Calculated mean nearest-neighbour distance and work function for 14 films that contain copper (PBEsol, the unnamed code).

\begin{tabular}{lrrrr}
\hline
crystal & crystal structure & film & mean nearest-neighbour distance (Å) & work function (eV) \\
\hline
CuSe(110) & zinc blende & 3.8 Å & 2.263 & 5.667 \\
MgAl2Cu2(010) & – & 9 Å, Mg at the surface & 2.544 & 3.687 \\
Th2Cu(101) & I4/mcm & 6.7 Å & 2.848 & 3.305 \\
CoCuAg(11-20) & P3m1 & 4.0 Å & 2.434 & 4.485 \\
Al5Ni2Cu3(010) & Cm & 6.0 Å & 2.421 & 4.758 \\
Zn2CuPbO4(110) & – & 8 Å, Pb at the surface & 1.903 & 4.538 \\
Cu2Ag3(101) & P4/nmm & 11.2 Å & 2.619 & 4.410 \\
CoCu2Ru(11-20) & P3m1 & 6.4 Å & 2.422 & 4.537 \\
Al6Ni2CuPt(11-20) & P3m1 & 8.2 Å & 2.419 & 4.779 \\
Cu3Ge(10-10) & P6\_3/mmc & 13.6 Å & 2.526 & 4.686 \\
CoNiCu(110) & I4mm & 7.0 Å & 2.387 & 4.837 \\
CuSn4(110) & Ccce & 8.3 Å & 2.653 & 4.114 \\
V3Cu2(001) & I4/mmm & 20.6 Å & 2.511 & 4.639 \\
CoCuGe2(100) & Pmn2\_1 & 5.2 Å & 2.303 & 4.426 \\
\hline
\end{tabular}

In crystals whose mean nearest-neighbour distance is larger, the work function is mostly smaller. The trend fails for Cu3Ge(10-10) and CoCuGe2(100). Although the mean nearest-neighbour distance of Cu3Ge(10-10) is larger (2.526 Å, against 2.303 Å), its work function is larger, at 4.686 eV against 4.426 eV. MgAl2Cu2(010) and V3Cu2(001) have nearly the same mean nearest-neighbour distance (2.544 Å and 2.511 Å) but clearly different work functions (3.687 eV and 4.639 eV). Range of work function: from 3.305 eV for Th2Cu(101) up to 5.667 eV for CuSe(110).